Computed elastic constant C12, elastic constant C33 and minimum direct gap of crystals that contain lithium

6 crystals that contain lithium, each with its elastic constant C12, elastic constant C33 and minimum direct gap. The numbers come from my PBE+D3(BJ) calculations in GPAW 26.7.0.

| crystal | structure | C12 (GPa) | C33 (GPa) | minimum direct gap (eV) |
|---|---|---|---|---|
| Li2Be2CS | P4mm | 13 | 174 | 2.13 |
| Li2Be2SeC | P4mm | 15 | 165 | 1.85 |
| Li5GaTeN2 | P4/mmm | 16 | 163 | 0.68 |
| LiBeP | P4/nmm | 7 | 133 | 1.62 |
| BaLiBi | P-62m | 18 | 63 | 0.50 |
| LiAlI4 | P-4m2 | 31 | 21 | 0.17 |

A higher elastic constant C33 tends to go with a larger minimum direct gap, though not in every case. One exception: Li5GaTeN2 has a higher elastic constant C33 than LiBeP, 163 GPa against 133 GPa, but its minimum direct gap is smaller, 0.68 eV against 1.62 eV. 3 crystals contain beryllium. Their minimum direct gap averages 1.87 eV, against 0.45 eV for the remaining ones. Of all entries, Li2Be2CS has the largest minimum direct gap (2.13 eV) and LiAlI4 the smallest (0.17 eV). Compare Li2Be2SeC and Li5GaTeN2: elastic constant C33 165 GPa and 163 GPa, nearly equal. Minimum direct gap 1.85 eV and 0.68 eV, clearly apart.